Computed effective electron mass, electronic permittivity and effective hole mass for crystals of 5 elements

The table lists 9 crystals of 5 elements with their effective electron mass, electronic permittivity and effective hole mass. All values were calculated with PBEsol in VASP 6.6.1.

```
crystal              electron mass (mₑ)  electronic relative permittivity  hole mass (mₑ)
CaCu2SiSeS3 (Cm)                  0.301                             7.306             0.7
SnPbSb2Cl2O4 (Amm2)               0.326                             6.256             1.0
ZrSiGeSnO8 (Pm)                   0.370                             4.528             1.7
BaSrCu2S2F2 (P4mm)                0.515                             5.723             0.9
Cs2LiIrC6N6 (Fm-3m)               0.552                             2.735             2.2
K3NaTeSeO6 (P3)                   1.328                             2.908             1.9
HfTiSiSnO8 (I-4m2)                2.156                             5.312             1.4
LaLuTaNbO8 (P2)                   2.289                             4.948             1.9
ZrHfTiSiO8 (I-4)                  2.329                             5.268             2.3
```

The effective hole mass and the electronic permittivity tend to move in opposite directions. A larger effective hole mass usually comes with a lower electronic permittivity. An exception to the trend: ZrHfTiSiO8 has a larger effective hole mass than K3NaTeSeO6 (2.3 mₑ against 1.9 mₑ), but a higher electronic permittivity (5.268 against 2.908).